## Density, density of states near the Fermi level and mean nearest-neighbour distance across crystals that contain tantalum

The table collects LDA results from SIESTA 5.4.2 for the density, density of states near the Fermi level and mean nearest-neighbour distance of 10 crystals that contain tantalum.

| crystal | structure | density (g/cm³) | DOS within 0.2 eV of the Fermi level (states/eV per atom) | mean nearest-neighbour distance (Å) |
|---|---|---|---|---|
| TaMoS4 | Cm | 6.549 | 0.4 | 2.406 |
| Ba2TaAsO6 | P4/mmm | 7.624 | 0.1 | 2.155 |
| TaSiC2 | Pmm2 | 8.610 | 0.4 | 1.804 |
| TaWSe2S2 | P3m1 | 8.687 | 0.4 | 2.463 |
| TaTe2 | CdI2 type | 9.477 | 0.6 | 2.773 |
| TaNb2N3 | P-6m2 | 10.790 | 0.1 | 2.200 |
| TaAlCo2 | P4/mmm | 11.181 | 0.7 | 2.473 |
| Ta2NbMoC4 | Cmm2 | 11.447 | 0.7 | 2.207 |
| HfTa2WC4 | R3m | 14.810 | 0.3 | 2.200 |
| Ta3Pd | Pm-3n | 16.353 | 1.0 | 2.620 |

A larger mean nearest-neighbour distance largely goes together with a higher density of states near the Fermi level, though not for every pair of crystals. TaNb2N3 departs from this trend: its mean nearest-neighbour distance is larger than that of TaSiC2 (2.200 Å against 1.804 Å), yet its density of states near the Fermi level is lower (0.1 states/eV per atom against 0.4 states/eV per atom). Close agreement in mean nearest-neighbour distance, 2.200 Å for TaNb2N3 and 2.207 Å for Ta2NbMoC4, comes with a clear difference in density of states near the Fermi level, 0.1 states/eV per atom and 0.7 states/eV per atom.